**Calculated minimum optical phonon frequency, Debye temperature and Poisson's ratio of crystals of three elements**

Below, 11 crystals of three elements are listed together with their minimum optical phonon frequency, Debye temperature and Poisson's ratio. All values were obtained from calculations with MACE-MPA-0 in MACE 0.3.16.

```json
[
  {"crystal": "ZnFe2B2", "structure": "Cmmm", "min. optical phonon at Γ (cm⁻¹)": 138.82, "elastic Debye temperature (K)": 649.10, "Poisson's ratio": 0.2249},
  {"crystal": "Zr2Ti3N5", "structure": "C2/m", "min. optical phonon at Γ (cm⁻¹)": 114.22, "elastic Debye temperature (K)": 682.79, "Poisson's ratio": 0.2746},
  {"crystal": "AlCoRu", "structure": "I4mm", "min. optical phonon at Γ (cm⁻¹)": 146.44, "elastic Debye temperature (K)": 442.62, "Poisson's ratio": 0.2792},
  {"crystal": "Ga3In2Sb5", "structure": "Imm2", "min. optical phonon at Γ (cm⁻¹)": 39.89, "elastic Debye temperature (K)": 211.42, "Poisson's ratio": 0.2899},
  {"crystal": "ZrIn3N4", "structure": "Pm-3m", "min. optical phonon at Γ (cm⁻¹)": 79.09, "elastic Debye temperature (K)": 422.39, "Poisson's ratio": 0.3082},
  {"crystal": "Ni3PdSi4", "structure": "Pm", "min. optical phonon at Γ (cm⁻¹)": 117.20, "elastic Debye temperature (K)": 469.26, "Poisson's ratio": 0.3085},
  {"crystal": "Hf3Cr2N5", "structure": "R-3m", "min. optical phonon at Γ (cm⁻¹)": 57.92, "elastic Debye temperature (K)": 455.99, "Poisson's ratio": 0.3129},
  {"crystal": "NbCoRu2", "structure": "P4/mmm", "min. optical phonon at Γ (cm⁻¹)": 88.32, "elastic Debye temperature (K)": 413.48, "Poisson's ratio": 0.3356},
  {"crystal": "Pt2SiGe", "structure": "P2_1/c", "min. optical phonon at Γ (cm⁻¹)": 35.29, "elastic Debye temperature (K)": 266.91, "Poisson's ratio": 0.3591},
  {"crystal": "Ni2AgSn", "structure": "Pmm2", "min. optical phonon at Γ (cm⁻¹)": 68.79, "elastic Debye temperature (K)": 252.36, "Poisson's ratio": 0.3732},
  {"crystal": "Mg2AuAs", "structure": "Heusler", "min. optical phonon at Γ (cm⁻¹)": 82.99, "elastic Debye temperature (K)": 144.22, "Poisson's ratio": 0.4365}
]
```

As a rule, crystals whose Poisson's ratio is higher have a lower Debye temperature. The tendency is not followed by Hf3Cr2N5 and Ga3In2Sb5. Although the Poisson's ratio of Hf3Cr2N5 is higher (0.3129 against 0.2899), its Debye temperature is higher than that of Ga3In2Sb5 (455.99 K against 211.42 K). Values of Debye temperature extend from 144.22 K, calculated for Mg2AuAs, up to 682.79 K, calculated for Zr2Ti3N5. Zr2Ti3N5 and AlCoRu are nearly alike in Poisson's ratio (0.2746 and 0.2792) yet differ clearly in Debye temperature (682.79 K and 442.62 K).